Density and mean nearest-neighbour distance for crystals that contain carbon, as calculated

Calculations with revPBE in SIESTA 5.4.2 give the density and mean nearest-neighbour distance for the 10 crystals that contain carbon in the table below. Note the difference in origin: the mean atomic mass follows from the formula, while the other values were calculated.

<table>
<tr><th>crystal</th><th>structure</th><th>mean atomic mass (u)</th><th>density (g/cm³)</th><th>mean nearest-neighbour distance (Å)</th></tr>
<tr><td>Nb3AlC2</td><td>P6_3/mmc</td><td>55.0</td><td>6.7</td><td>2.315</td></tr>
<tr><td>CO2</td><td>P4_12_12</td><td>14.7</td><td>3.1</td><td>1.387</td></tr>
<tr><td>BPC2</td><td>Pmm2</td><td>16.5</td><td>3.2</td><td>1.724</td></tr>
<tr><td>Zr3AlC2</td><td>P6_3/mmc</td><td>54.1</td><td>5.5</td><td>2.426</td></tr>
<tr><td>B4C3</td><td>R-3m</td><td>11.3</td><td>2.9</td><td>1.629</td></tr>
<tr><td>Nb5C2N3</td><td>C2/m</td><td>53.1</td><td>7.9</td><td>2.199</td></tr>
<tr><td>NbSiC2</td><td>P6_3mc</td><td>36.3</td><td>4.8</td><td>1.980</td></tr>
<tr><td>MgAl2C2</td><td>P-3m1</td><td>20.5</td><td>2.9</td><td>2.125</td></tr>
<tr><td>Ta3CN2</td><td>Imm2</td><td>97.1</td><td>13.6</td><td>2.106</td></tr>
<tr><td>TaNbC</td><td>P3m1</td><td>95.3</td><td>11.2</td><td>2.202</td></tr>
</table>

Of all the crystals in the table, Zr3AlC2 has the largest mean nearest-neighbour distance, 2.426 Å, and CO2 the smallest, 1.387 Å. On the whole, the mean atomic mass is higher where the mean nearest-neighbour distance is larger, although this is a tendency and not a strict rule.

One exception: Zr3AlC2 has a larger mean nearest-neighbour distance than Ta3CN2 (2.426 Å against 2.106 Å), while its mean atomic mass is lower (54.1 u against 97.1 u). The mean nearest-neighbour distance hardly differs between Nb5C2N3 (2.199 Å) and TaNbC (2.202 Å). Their mean atomic masses, however, are quite different, 53.1 u against 95.3 u.

As a rule, revPBE gives volumes a little above the measured values, and densities correspondingly a little below them.